The table gives electronic permittivity, static permittivity, volume per atom and birefringence of 6 crystals that contain zinc. These are calculated values, obtained with PBEsol in the unnamed code.

| crystal | structure | electronic relative permittivity | static relative permittivity | volume per atom (Å³) | birefringence, extraordinary less ordinary index |
|---|---|---|---|---|---|
| TiZn2SnO6 | R3 | 5.440 | 20.8 | 10.840 | -0.19 |
| Zn2BeSe2S | P3m1 | 6.582 | 9.6 | 19.577 | 0.01 |
| Zn2SeS | R3m | 6.745 | 9.7 | 20.749 | 0.01 |
| Ba2ZnMoO6 | Fm-3m | 5.427 | 38.9 | 13.089 | 0.00 |
| Zr2TiZn3N6 | P31m | 9.703 | 52.8 | 11.563 | -0.38 |
| Zn4SeS3 | P-43m | 6.409 | 9.3 | 19.961 | 0.00 |

- Sorting by volume per atom roughly sorts by birefringence too. A larger volume per atom mostly means a higher birefringence.
- Zr2TiZn3N6 and TiZn2SnO6 do not fit. With 11.563 Å³ against 10.840 Å³, Zr2TiZn3N6 has the larger volume per atom. Its birefringence, -0.38, is nonetheless lower than that of TiZn2SnO6, -0.19.
- Mean volume per atom: 20.096 Å³ for the 3 crystals that contain sulfur, 11.831 Å³ for the rest.
- The volume per atom ranges from 10.840 Å³ for TiZn2SnO6 to 20.749 Å³ for Zn2SeS.